# Calculated mean nearest-neighbour distance, density and formation energy of crystals that contain sulfur

I ran PET-MAD-S 1.6 calculations in UPET 0.3.1 for 13 crystals that contain sulfur, and the table gives the resulting mean nearest-neighbour distance, density and formation energy. For clarity, the mean atomic mass is derived from the formula and is not a calculated result.

```
crystal             mean nearest-neighbour distance (Å)  mean atomic mass (u)  density (g/cm³)  formation energy (eV/atom)
Mg2PbSeS2 (P3m1)                                   2.55                 66.48            3.985                       -1.17
MgZn4S5 (I-4)                                      2.35                 44.61            3.674                       -1.15
TiCu4GeS6 (Cm)                                     2.26                 47.25            4.266                       -0.67
CuAgSb2S4 (Pmn2_1)                                 2.38                 67.90            5.028                       -0.30
AlCu2BS4 (I-4)                                     2.07                 36.64            3.760                       -0.72
CdSn3S4 (Pm-3m)                                    2.87                 74.60            5.246                       -0.48
AlGaCu2S4 (I-4)                                    2.28                 44.00            3.950                       -0.87
Cd4TeSeS2 (P-4m2)                                  2.61                 90.04            5.249                       -0.73
In5Te3S2 (I4/mmm)                                  2.87                102.10            6.215                       -0.44
Mg4TeSe2S (I-42m)                                  2.54                 51.85            3.185                       -1.41
Mg3B2S6 (Pnnm)                                     2.03                 26.08            2.350                       -1.14
LuS (zinc blende)                                  2.55                103.52            6.716                       -1.61
Mg2Zn2SeS3 (P3m1)                                  2.38                 44.32            3.352                       -1.29
```

Crystals with a higher mean atomic mass tend to have a larger mean nearest-neighbour distance as well, although the trend is not strict. This does not hold for LuS and CdSn3S4. Although the mean atomic mass of LuS is higher (103.52 u compared with 74.60 u), its mean nearest-neighbour distance is smaller (2.55 Å compared with 2.87 Å).